### Calculated volume per atom, band gap and density of crystals that contain oxygen

For this numerical experiment the volume per atom, band gap and density of 16 crystals that contain oxygen were calculated with optB88-vdW, using SIESTA, and the results are collected in the following table. The mean atomic mass listed for each crystal follows from its formula alone and does not come from the calculations.

```
crystal	volume per atom (Å³)	band gap (eV)	density (g/cm³)	mean atomic mass (u)
WSeO (P-6m2)	15.9	0.0	9.7	93
HfSO (P2_13)	15.4	2.8	8.1	76
Ba2NbBiO6 (I4/m)	16.2	2.3	6.9	67
Ta2O5 (Cmmm)	14.0	2.0	7.5	63
NaLaTa2O6 (Fm-3m)	13.0	0.0	7.9	62
Rb2TaNbO6 (P4/mmm)	13.4	1.4	6.7	54
KZr2BiO6 (P4/mmm)	14.3	2.0	6.1	53
SnO2 (CdI2 type)	13.8	1.2	6.1	50
Li2TaNbO6 (C2)	12.1	3.5	5.3	38
ScAsO4 (I4_1/amd)	11.9	3.1	4.3	31
MgGeO3 (Cmcm)	9.6	2.1	5.0	29
BaAl2B2O7 (R32)	15.2	4.6	3.0	27
ScVO4 (I4_1/amd)	11.9	2.5	3.7	27
ScPO4 (I4_1/amd)	10.6	4.5	3.6	23
NaLiAl2O4 (C222_1)	11.9	4.1	2.6	18
Li4SO (P4/mmm)	12.1	2.8	1.7	13
```

Crystals with a larger volume per atom tend to have a higher mean atomic mass as well, although the trend is not strict. One pair that departs from this trend is BaAl2B2O7 and NaLaTa2O6. Although the volume per atom of BaAl2B2O7 is larger (15.2 Å³ compared with 13.0 Å³), its mean atomic mass of 27 u is lower than the 62 u found for NaLaTa2O6. For the 3 crystals that contain scandium, the mean volume per atom is 11.5 Å³, and for all other crystals in the table it is 13.6 Å³.